# The surface energy, mean nearest-neighbour distance and band gap of films with (001) faces that contain fluorine

The table lists the surface energy, mean nearest-neighbour distance and band gap of 7 films with (001) faces that contain fluorine. All values were calculated with PBEsol in GPAW 26.7.0.

| crystal | crystal structure | film | surface energy (J/m²) | mean nearest-neighbour distance (Å) | band gap (eV) |
|---|---|---|---|---|---|
| SrF2(001) | Pnma | 11.1 Å | 0.5 | 2.408 | 6.2 |
| CaZnF4(001) | I4_1/a | 11.0 Å | 0.5 | 1.979 | 5.0 |
| PbF2(001) | P2_12_12_1 | 8.0 Å | 0.3 | 2.238 | 4.4 |
| SnF2(001) | P4_12_12 | 6.2 Å | 0.4 | 2.129 | 2.9 |
| AgF(001) | rock salt | 4.9 Å | 0.3 | 2.450 | 0.2 |
| PdF2(001) | rutile | 6.9 Å | 0.6 | 2.023 | 0.0 |
| CoF2(001) | rutile | 4.8 Å | 0.8 | 1.891 | 0.0 |

Most crystals with a higher surface energy have a smaller mean nearest-neighbour distance. The rule is not strict. Compare SrF2(001) with SnF2(001). The surface energy is higher for SrF2(001) (0.5 J/m²) than for SnF2(001) (0.4 J/m²). Still, the mean nearest-neighbour distance of SrF2(001) is larger, at 2.408 Å against 2.129 Å.